Computed mean nearest-neighbour distance and density of crystals of three elements

The values of mean nearest-neighbour distance and density in the table come from LDA calculations in GPAW 26.7.0 on 14 crystals of three elements.

| crystal | structure | mean nearest-neighbour distance (Å) | density (g/cm³) |
|---|---|---|---|
| TiMo3N4 | P-3m1 | 2.12 | 8.568 |
| InAlSb2 | Ima2 | 2.67 | 5.221 |
| Si3SnO8 | R3m | 1.63 | 2.375 |
| AlGa2As3 | I-4m2 | 2.44 | 4.844 |
| MgCN2 | R-3m | 1.46 | 2.566 |
| AlIn2N3 | P3m1 | 2.00 | 6.192 |
| Cd2SeS | Pmn2_1 | 2.51 | 5.511 |
| Mn2FePd3 | Cmmm | 2.61 | 10.144 |
| LuRu2Sn | Heusler | 2.77 | 12.568 |
| Ti4H3F5 | P-43m | 2.04 | 4.375 |
| PdPtAs4 | P2_1/c | 2.44 | 9.516 |
| NbAlNi2 | Heusler | 2.54 | 7.793 |
| ZrHfO4 | Pmmn | 2.05 | 8.687 |
| RbGaF4 | I-4m2 | 1.97 | 4.018 |

Crystals with a higher density mostly have a larger mean nearest-neighbour distance as well. One exception involves ZrHfO4 and InAlSb2. The density of ZrHfO4 is higher (8.687 g/cm³ against 5.221 g/cm³), but its mean nearest-neighbour distance is smaller (2.05 Å against 2.67 Å).